The outward shift of the neighbours and maximum shift of a host atom given here for 12 point defects in crystals that contain silicon are results of Tersoff calculations carried out with LAMMPS.

| crystal | crystal structure | defect | mean outward shift of neighbours (Å) | max. shift of a host atom (Å) |
|---|---|---|---|---|
| Si3Ge5 | R3m | Si vacancy (site 5 of 6), cell of 47 atoms | -0.4 | 1.15 |
| SiO2 | Pna2_1 | O vacancy (site 2 of 2), cell of 23 atoms | -0.3 | 0.39 |
| Si5C3 | P-43m | C-on-Si antisite (next to 4 Si), cell of 32 atoms | -0.3 | 0.26 |
| Si5Ge | I-4m2 | Si vacancy (site 3 of 3), cell of 29 atoms | -0.1 | 0.53 |
| Si7Ge | P-43m | Si-on-Ge antisite, cell of 32 atoms | 0.0 | 0.03 |
| SiGe4 | C2/m | Si-on-Ge antisite (site 3 of 4), cell of 30 atoms | 0.0 | 0.03 |
| SiGe | Imm2 | Ge-on-Si antisite (site 5 of 5), cell of 30 atoms | 0.0 | 0.04 |
| SiGe3 | P6_3mc | Si vacancy, cell of 31 atoms | 0.1 | 0.13 |
| SiGe7 | Amm2 | Si vacancy, cell of 31 atoms | 0.1 | 0.15 |
| Si3Ge | R3m | Si vacancy (next to 3 Ge and 1 Si), +1% biaxial strain in the (0001) plane, cell of 51 atoms | 0.2 | 0.26 |
| Si5Ge3 | Pmm2 | Si vacancy (next to 2 Ge and 2 Si), +1.5% biaxial strain in the (001) plane, cell of 31 atoms | 0.2 | 0.30 |
| Si3C | P3m1 | Si vacancy (next to 1 C), cell of 35 atoms | 0.4 | 0.47 |

No systematic connection between the maximum shift of a host atom and the outward shift of the neighbours can be made out from the values listed.